Crystals that contain oxygen: calculated density and effective hole mass

We compute the density and effective hole mass of 7 crystals that contain oxygen with PBEsol+D3(BJ), using VASP, and collect the results in the table below. The mean atomic mass column reflects the composition only and is not a result of the calculations.

```json
[
  {"crystal": "CO2 (Pnma)", "density (g/cm³)": 1.7, "hole mass (mₑ)": 3.8, "mean atomic mass (u)": 15},
  {"crystal": "CO2 (I-4m2)", "density (g/cm³)": 3.1, "hole mass (mₑ)": 2.1, "mean atomic mass (u)": 15},
  {"crystal": "Al2O3 (R-3c)", "density (g/cm³)": 4.0, "hole mass (mₑ)": 1.0, "mean atomic mass (u)": 20},
  {"crystal": "Mg3ZnSi2O8 (R-3m)", "density (g/cm³)": 4.1, "hole mass (mₑ)": 1.4, "mean atomic mass (u)": 23},
  {"crystal": "Ge2N2O (Imm2)", "density (g/cm³)": 4.6, "hole mass (mₑ)": 1.5, "mean atomic mass (u)": 38},
  {"crystal": "SiGeSn2O8 (Immm)", "density (g/cm³)": 6.3, "hole mass (mₑ)": 1.3, "mean atomic mass (u)": 39},
  {"crystal": "AlSbO3 (cubic perovskite)", "density (g/cm³)": 6.5, "hole mass (mₑ)": 0.3, "mean atomic mass (u)": 39}
]
```

The largest effective hole mass belongs to CO2 (Pnma) (3.8 mₑ) and the smallest effective hole mass to AlSbO3 (0.3 mₑ). A higher density mostly goes with a smaller effective hole mass in this set. Ge2N2O and Al2O3 illustrate a departure: the density is 4.6 g/cm³ for Ge2N2O and 4.0 g/cm³ for Al2O3, but the effective hole mass of Ge2N2O (1.5 mₑ) is larger than that of Al2O3 (1.0 mₑ).